The band gap on the k-point mesh and maximum atomic spin moment below were calculated for 9 crystals of space group P4/nmm that contain oxygen with r2SCAN, using VASP. Before these calculations, each structure was relaxed with PBE+U. A gap below 0.1 eV counts as zero.

```
crystal    gap on the k-point mesh (eV)  max. spin moment of an atom (μB)
LiLaCrO4                            0.0                              1.99
MnAg2GeO5                           0.0                              3.75
LiNiOF                              0.8                              1.69
LiLaMnO4                            0.3                              2.82
Li2VSiO5                            1.3                              1.01
NaScMn2O4                           0.0                              4.35
LiNi2O2F                            2.4                              1.61
Na2MnGeO5                           1.4                              2.73
MnAg2SiO5                           0.0                              3.73
```

By and large, the crystals with the larger maximum atomic spin moment are those with the smaller band gap on the k-point mesh. Against this tendency, the maximum atomic spin moment of LiLaMnO4 exceeds that of LiLaCrO4 (2.82 μB against 1.99 μB), while its band gap on the k-point mesh is larger: 0.3 eV against 0.0 eV. For the 5 crystals that contain manganese, the mean band gap on the k-point mesh comes to 0.3 eV. The remaining crystals give 1.1 eV. Such calculations say nothing about whether every one of these crystals can be made, and some have been described only on paper.